Computed values for crystals of space group P-3m1 that contain silver: volume per atom and density

The table below gives the volume per atom and density of 12 crystals of space group P-3m1 that contain silver, calculated with PBE in Quantum ESPRESSO. The mean atomic mass requires no calculation, being determined by the formula.

| crystal | volume per atom (Å³) | density (g/cm³) | mean atomic mass (u) |
|---|---|---|---|
| LiAgSi2B2 | 13.6 | 3.92 | 32.1 |
| KAg3O2 | 23.9 | 4.56 | 65.8 |
| RbAg3O2 | 25.7 | 4.75 | 73.5 |
| MgAg2SiO4 | 14.0 | 4.92 | 41.5 |
| CsAg3O2 | 27.4 | 4.93 | 81.4 |
| LiMg2Ag3 | 17.8 | 5.90 | 63.2 |
| AlAg | 17.1 | 6.55 | 67.4 |
| LiAg5F6 | 13.9 | 6.57 | 55.0 |
| Mg2CdAg3 | 18.7 | 7.17 | 80.8 |
| Ga3Ag2 | 19.6 | 7.21 | 85.0 |
| In2Ag | 23.4 | 7.99 | 112.5 |
| MgCd2Ag3 | 19.0 | 8.34 | 95.5 |

There is a general tendency for a larger volume per atom to be accompanied by a higher mean atomic mass. Compare RbAg3O2 with MgCd2Ag3: the volume per atom is 25.7 Å³ for RbAg3O2 and 19.0 Å³ for MgCd2Ag3, so larger for RbAg3O2, whereas the mean atomic mass of RbAg3O2, 73.5 u, is lower than that of MgCd2Ag3, 95.5 u. The comparison of KAg3O2 with Mg2CdAg3 gives a further exception. The volume per atom is 23.9 Å³ for KAg3O2 and 18.7 Å³ for Mg2CdAg3, so KAg3O2 has the larger volume per atom, yet its mean atomic mass of 65.8 u is lower than the value of 80.8 u for Mg2CdAg3. Of the crystals listed, CsAg3O2 has the largest volume per atom (27.4 Å³) and LiAgSi2B2 the smallest volume per atom (13.6 Å³). The mean volume per atom is 15.1 Å³ for the 3 crystals that contain lithium and 21.0 Å³ for the remainder. Going down the group, the volume per atom increases steadily: KAg3O2 23.9 Å³, RbAg3O2 25.7 Å³, CsAg3O2 27.4 Å³.